Oxygen interstitials and their defect formation energy and density of states near the Fermi level

This section treats 8 oxygen interstitials. The table gives their defect formation energy and density of states near the Fermi level, each computed with PBEsol in Quantum ESPRESSO 7.5.

```
crystal  crystal structure                            defect  defect formation energy (eV)  DOS within 0.4 eV of the Fermi level (states/eV per atom)
VO2               P4_2/mnm  O interstitial, cell of 25 atoms                           2.4                                                       0.51
Ti2N              P4_2/mnm  O interstitial, cell of 25 atoms                          −3.7                                                       0.48
ZrNbCN              P4/mmm  O interstitial, cell of 33 atoms                           1.0                                                       0.35
VC               rock salt  O interstitial, cell of 33 atoms                           2.6                                                       0.47
TaRu3           Cu3Au type  O interstitial, cell of 33 atoms                          −1.5                                                       0.95
Zr3CN                  R-3  O interstitial, cell of 31 atoms                          −5.9                                                       0.48
ZrWCS                P-6m2  O interstitial, cell of 33 atoms                          −0.9                                                       0.38
LaC2                I4/mmm  O interstitial, cell of 25 atoms                          −2.6                                                       0.26
```

Across the table, the density of states near the Fermi level and the defect formation energy vary without a recognizable pattern. The density of states near the Fermi level spans a range from 0.26 states/eV per atom for the O interstitial in LaC2 to 0.95 states/eV per atom for the O interstitial in TaRu3. The defect energies refer to neutral defects, with atoms exchanged against the pure elements.